**Work function and density of states near the Fermi level for films with (010) faces**

Below are the work function and density of states near the Fermi level of 15 films with (010) faces. These were computed, not measured. We used PW91 as run in GPAW. Before these calculations, the structures were relaxed with PBEsol.

| crystal | crystal structure | film | work function (eV) | DOS within 0.2 eV of the Fermi level (states/eV per atom) |
|---|---|---|---|---|
| ZrHf2Ni3(010) | – | 15 Å, Zr at the surface | 3.566 | 0.73 |
| ZrTiSi2(010) | Pmc2_1 | 15.4 Å | 3.771 | 0.63 |
| HfNi(010) | – | 15 Å, Hf at the surface | 3.859 | 0.73 |
| Hf2TiNi3(010) | – | 15 Å, Ti at the surface | 4.017 | 0.92 |
| FeCo(010) | Cmmm | 10.0 Å | 4.161 | 0.98 |
| CoReP(010) | Pnma | 3.8 Å | 4.281 | 1.23 |
| Co2CuAg(010) | Cm | 7.7 Å | 4.285 | 0.96 |
| Al2Cu(010) | Cmmm | 11.6 Å | 4.470 | 0.37 |
| NbMo(010) | Cmmm | 11.4 Å | 4.524 | 0.84 |
| PdSi(010) | Pnma | 6.8 Å | 4.601 | 0.33 |
| Nb2AsP(010) | Imm2 | 6.8 Å | 4.632 | 0.58 |
| AgAu2(010) | Immm | 8.2 Å | 4.680 | 0.30 |
| NiPtSiGe(010) | Pmc2_1 | 11.8 Å | 4.705 | 0.49 |
| Si7C(010) | Cm | 9.1 Å | 4.799 | 0.28 |
| MgZn2CuO4(010) | – | 11 Å, Cu at the surface | 6.097 | 0.31 |

Of all the crystals, MgZn2CuO4(010) reached the largest work function: 6.097 eV. ZrHf2Ni3(010) had the smallest work function: 3.566 eV. A higher density of states near the Fermi level generally went with a smaller work function. This was a tendency, not a strict rule.

CoReP(010) went against this. Its density of states near the Fermi level was higher than that of ZrHf2Ni3(010) (1.23 states/eV per atom against 0.73 states/eV per atom). Yet its work function was larger: 4.281 eV against 3.566 eV. Among the crystals that contain hafnium, 3 in all, the work function averaged 3.814 eV. The remaining crystals averaged 4.584 eV.